I computed minimum direct gaps for 12 crystals of three elements with PW91, using GPAW 26.7.0. The results are in the table. All structures had been relaxed with PBE+D3(BJ) first. Unlike the other columns, the mean atomic mass needs no calculation. The formula gives it.

\begin{tabular}{lrrr}
\hline
crystal & structure & minimum direct gap (eV) & mean atomic mass (u) \\
\hline
MoTeSe & P6\_3mc & 1.3 & 100.84 \\
HfSeS & P3m1 & 1.5 & 96.51 \\
InTeCl & P6\_3mc & 0.8 & 92.62 \\
SnSeS & P6\_3mc & 0.9 & 76.58 \\
SnSeS & P3m1 & 1.2 & 76.58 \\
MoSeS & P-6m2 & 0.8 & 68.99 \\
ZrSeS & P3m1 & 1.2 & 67.42 \\
LuTaCl8 & P2 & 2.0 & 63.95 \\
WMo3S8 & P-6m2 & 1.6 & 60.68 \\
LaTaCl8 & P2 & 2.1 & 60.35 \\
ScTaCl8 & P2 & 2.1 & 50.95 \\
Li2Nb4O11 & C2/m & 2.7 & 33.03 \\
\hline
\end{tabular}

Crystals with a higher mean atomic mass mostly have a smaller minimum direct gap. MoTeSe and MoSeS go against this. MoTeSe has the higher mean atomic mass (100.84 u against 68.99 u), yet its minimum direct gap is larger: 1.3 eV against 0.8 eV. A further case is HfSeS and SnSeS (P6_3mc). HfSeS has a higher mean atomic mass than SnSeS (P6_3mc) (96.51 u vs. 76.58 u), while its minimum direct gap is larger (1.5 eV vs. 0.9 eV). Mean minimum direct gap: 1.1 eV for the 6 crystals that contain selenium, 1.9 eV for the rest.